All values below are calculated results, not measurements: minimum direct gap, mean nearest-neighbour distance and ionisation energy of 13 films that contain carbon, obtained with PBE using GPAW.

```json
[
  {"crystal": "Rb4AuIrC4(11-20)", "crystal structure": "P-3m1", "film": "11.0 Å", "minimum direct gap (eV)": 0.51, "mean nearest-neighbour distance (Å)": 2.114, "ionisation energy (eV)": 1.9},
  {"crystal": "Rb2PdC2(11-20)", "crystal structure": "P-3m1", "film": "10.9 Å", "minimum direct gap (eV)": 1.32, "mean nearest-neighbour distance (Å)": 2.104, "ionisation energy (eV)": 2.3},
  {"crystal": "ZrSiC2(11-20)", "crystal structure": "R3m", "film": "9.9 Å", "minimum direct gap (eV)": 0.88, "mean nearest-neighbour distance (Å)": 1.945, "ionisation energy (eV)": 3.6},
  {"crystal": "HfSiC2(11-20)", "crystal structure": "P3m1", "film": "8.3 Å", "minimum direct gap (eV)": 0.79, "mean nearest-neighbour distance (Å)": 1.960, "ionisation energy (eV)": 3.6},
  {"crystal": "TiC(110)", "crystal structure": "zinc blende", "film": "10.0 Å", "minimum direct gap (eV)": 0.51, "mean nearest-neighbour distance (Å)": 2.002, "ionisation energy (eV)": 3.6},
  {"crystal": "SiGeC(11-20)", "crystal structure": "P3m1", "film": "10.0 Å", "minimum direct gap (eV)": 0.21, "mean nearest-neighbour distance (Å)": 1.942, "ionisation energy (eV)": 4.6},
  {"crystal": "SrC2(110)", "crystal structure": "I4/mmm", "film": "11.6 Å", "minimum direct gap (eV)": 2.07, "mean nearest-neighbour distance (Å)": 1.766, "ionisation energy (eV)": 4.6},
  {"crystal": "Al2CS(11-20)", "crystal structure": "R-3m", "film": "6.4 Å", "minimum direct gap (eV)": 0.61, "mean nearest-neighbour distance (Å)": 2.092, "ionisation energy (eV)": 4.7},
  {"crystal": "SiGe2C3(010)", "crystal structure": "Cm", "film": "6.4 Å", "minimum direct gap (eV)": 0.59, "mean nearest-neighbour distance (Å)": 1.717, "ionisation energy (eV)": 4.7},
  {"crystal": "Si3GeC2(110)", "crystal structure": "C222_1", "film": "13.7 Å", "minimum direct gap (eV)": 0.74, "mean nearest-neighbour distance (Å)": 2.014, "ionisation energy (eV)": 4.7},
  {"crystal": "SnGeSiC(11-20)", "crystal structure": "R3m", "film": "3.8 Å", "minimum direct gap (eV)": 0.93, "mean nearest-neighbour distance (Å)": 2.020, "ionisation energy (eV)": 4.9},
  {"crystal": "In2TeC(11-20)", "crystal structure": "R3m", "film": "8.0 Å", "minimum direct gap (eV)": 0.71, "mean nearest-neighbour distance (Å)": 2.346, "ionisation energy (eV)": 4.9},
  {"crystal": "Si3Ge4C(11-20)", "crystal structure": "P3m1", "film": "3.8 Å", "minimum direct gap (eV)": 0.57, "mean nearest-neighbour distance (Å)": 2.182, "ionisation energy (eV)": 4.9}
]
```

I see no consistent connection between mean nearest-neighbour distance and ionisation energy in these data. Of all entries, In2TeC(11-20) has the largest mean nearest-neighbour distance, at 2.346 Å. SiGe2C3(010) has the smallest, at 1.717 Å.